**Computed maximum gap near the Fermi level and maximum atomic spin moment for point defects in crystals that contain oxygen**

For 13 point defects in crystals that contain oxygen I have computed the maximum gap near the Fermi level and maximum atomic spin moment with r2SCAN, using VASP 6.6.1. The results are collected in the table below.

| crystal | crystal structure | defect | max. gap near the Fermi level (eV) | max. spin moment of an atom (μB) |
|---|---|---|---|---|
| Na2MoO4 | spinel | Ta-doped, cell of 28 atoms | 4.45 | 0.2 |
| LiNbO3 | R3c | P-doped, cell of 40 atoms | 1.13 | 0.4 |
| CO2 | P4_12_12 | 25% Sb | 2.92 | 0.2 |
| Sc2AlGaO6 | Cm | Sc vacancy (6-fold site), cell of 29 atoms | 3.24 | 0.7 |
| Zr2HfTiO8 | I-4 | Hf vacancy, cell of 47 atoms | 2.35 | 0.7 |
| KBe2BO3F2 | R32 | K vacancy, cell of 35 atoms | 7.21 | 0.1 |
| ZrGeO4 | P4/nbm | F interstitial, cell of 25 atoms | 4.11 | 0.1 |
| La2O3 | Ia-3 | La vacancy (site 1 of 2), cell of 39 atoms | 3.47 | 0.5 |
| CaGe2O5 | Pbam | Ga-doped, cell of 32 atoms | 3.47 | 0.2 |
| SiO2 | P3_221 | 16.7% Au | 2.66 | 0.3 |
| BiVO4 | I4_1/a | close pair of Cl dopants, cell of 24 atoms | 1.63 | 1.7 |
| KAlSiO4 | P31c | Ga-doped, cell of 42 atoms | 4.95 | 0.2 |
| MnAl2O4 | spinel | Fe-doped, cell of 28 atoms | 1.46 | 4.4 |

Of the crystals in the table, the K vacancy in KBe2BO3F2 has the largest maximum gap near the Fermi level, 7.21 eV, and P-doped LiNbO3 the smallest, 1.13 eV. On the whole, crystals with a larger maximum gap near the Fermi level have a smaller maximum atomic spin moment, although there are exceptions. I note an exception in the Sc vacancy in Sc2AlGaO6 and P-doped LiNbO3. Although the Sc vacancy in Sc2AlGaO6 has a larger maximum gap near the Fermi level (3.24 eV) than P-doped LiNbO3 (1.13 eV), its maximum atomic spin moment of 0.7 μB is larger than the 0.4 μB found for P-doped LiNbO3. A further exception concerns the La vacancy in La2O3 and CO2 with 25% Sb: the La vacancy in La2O3 has the larger maximum gap near the Fermi level (3.47 eV against 2.92 eV), yet its maximum atomic spin moment of 0.5 μB is larger than the 0.2 μB of CO2 with 25% Sb.